This table holds the band gaps that I calculated for 11 crystals that contain silicon. The calculations were done with LDA in ABINIT. The geometries had been relaxed with PBEsol before I ran these calculations. The mean atomic mass is not a result of the calculations. It follows directly from the formula.

\begin{tabular}{lrr}
\hline
crystal & band gap (eV) & mean atomic mass (u) \\
\hline
Mo2SiC (P-6m2) & 0.00 & 58.0 \\
SiSn2Pb (P3m1) & 0.00 & 118.2 \\
Mo2Si3C5 (P3m1) & 0.00 & 33.6 \\
TiPtSi (half-Heusler) & 0.88 & 90.3 \\
TiSiO4 (Cmmm) & 1.03 & 23.3 \\
SnSiO4 (Cmmm) & 2.06 & 35.1 \\
SiGeO4 (Cmmm) & 3.03 & 27.5 \\
Si3N4 (I-43d) & 3.97 & 20.0 \\
ZrHfSi2O8 (I-4m2) & 4.75 & 37.8 \\
SiO2 (P3\_221) & 5.62 & 20.0 \\
SiO2 (I4\_1/amd) & 6.09 & 20.0 \\
\hline
\end{tabular}

In most cases a higher mean atomic mass goes along with a smaller band gap. ZrHfSi2O8 and TiSiO4 are an exception. ZrHfSi2O8 has the higher mean atomic mass (37.8 u against 23.3 u). Yet its band gap is larger, at 4.75 eV against 1.03 eV.